Below are the mean nearest-neighbour distance and surface energy of 14 films that contain cobalt. All values come from calculations with EAM in LAMMPS.

| crystal | crystal structure | film | mean nearest-neighbour distance (Å) | surface energy (J/m²) |
|---|---|---|---|---|
| Fe2Co5(100) | C2/m | 12.2 Å | 2.50 | 1.982 |
| Co2NiPt3(100) | C2/m | 19.6 Å | 2.58 | 2.322 |
| CoNiPt(110) | I4mm | 7.4 Å | 2.49 | 2.417 |
| FeCo2(001) | I4/mmm | 21.3 Å | 2.50 | 2.000 |
| CoAg(11-20) | R-3m | 6.7 Å | 2.57 | 1.327 |
| CoCu(11-20) | R-3m | 4.9 Å | 2.47 | 1.988 |
| CoCu3(110) | Pmmm | 4.1 Å | 2.49 | 1.609 |
| TaCo3(0001) | R-3m | 4.1 Å | 2.51 | 2.028 |
| FeCo(010) | Cmme | 4.0 Å | 2.43 | 1.770 |
| FeCo4Ni4(001) | I4/mmm | 3.5 Å | 2.49 | 1.985 |
| Al7Co(010) | C2/m | 5.7 Å | 2.64 | 1.425 |
| Fe3Co(110) | Fm-3m | 6.0 Å | 2.44 | 1.606 |
| Fe2Co(010) | Fmmm | 9.9 Å | 2.44 | 1.662 |
| Ta2Co(101) | I4/mcm | 9.5 Å | 2.56 | 2.282 |

The largest mean nearest-neighbour distance belongs to Al7Co(010), at 2.64 Å. The smallest mean nearest-neighbour distance belongs to FeCo(010), at 2.43 Å. In this table, the surface energy and the mean nearest-neighbour distance show no clear relation to each other.